### Calculated electron affinity and band gap of films with (110) faces

Calculations with HSE06, run in the unnamed code, provide the electron affinity and band gap of the 8 films with (110) faces listed below. Before the calculations, the structures were relaxed with r2SCAN.

```
crystal,crystal structure,film,electron affinity (eV),band gap (eV)
Li2VO2F(110),C2/m,7.9 Å,1.973,1.84
LaNiBi(110),half-Heusler,9.4 Å,2.752,0.68
AlN(110),zinc blende,4.6 Å,3.035,2.80
Mg2Ge(110),antifluorite,9.0 Å,3.258,0.77
TiNiGe(110),half-Heusler,11.9 Å,3.782,0.54
Ti2GaPt2Sb(110),I-42d,10.7 Å,4.065,0.23
BeSnSb2(110),I-42d,10.7 Å,4.438,0.45
TaCrO4(110),I4_1md,9.3 Å,4.498,3.59
```

Knowing the band gap of a crystal in the table gives little indication of its electron affinity. The electron affinity is largest for TaCrO4(110), with 4.498 eV, and smallest for Li2VO2F(110), with 1.973 eV.